### Table of density of states near the Fermi level and work function for films with (11-20) faces

Below are 10 films with (11-20) faces with their density of states near the Fermi level and work function. The values come from calculations with LDA, run in GPAW. Before these calculations, the structures were relaxed with r2SCAN.

```
crystal        crystal structure   film  DOS within 0.2 eV of the Fermi level (states/eV per atom)  work function (eV)
ZrTi2(11-20)               P-6m2  7.0 Å                                                       1.96                 4.4
PtRu(11-20)              WC type  8.2 Å                                                       1.46                 5.3
HfSe(11-20)              WC type  3.5 Å                                                       1.34                 4.4
SrZrPI(11-20)                R3m  4.0 Å                                                       1.21                 3.0
HfBe2(11-20)              P6/mmm  9.4 Å                                                       0.96                 4.4
MoP(11-20)               WC type  8.0 Å                                                       0.96                 4.8
InAgSn(11-20)               P3m1  3.5 Å                                                       0.77                 4.6
NbP(11-20)               WC type  8.2 Å                                                       0.55                 4.3
HfB2(11-20)               P6/mmm  9.4 Å                                                       0.48                 4.6
TaB2(11-20)               P6/mmm  6.2 Å                                                       0.23                 5.1
```

The work function ranges from 3.0 eV for SrZrPI(11-20) to 5.3 eV for PtRu(11-20). In this table, the work function does not follow the density of states near the Fermi level in any clear way.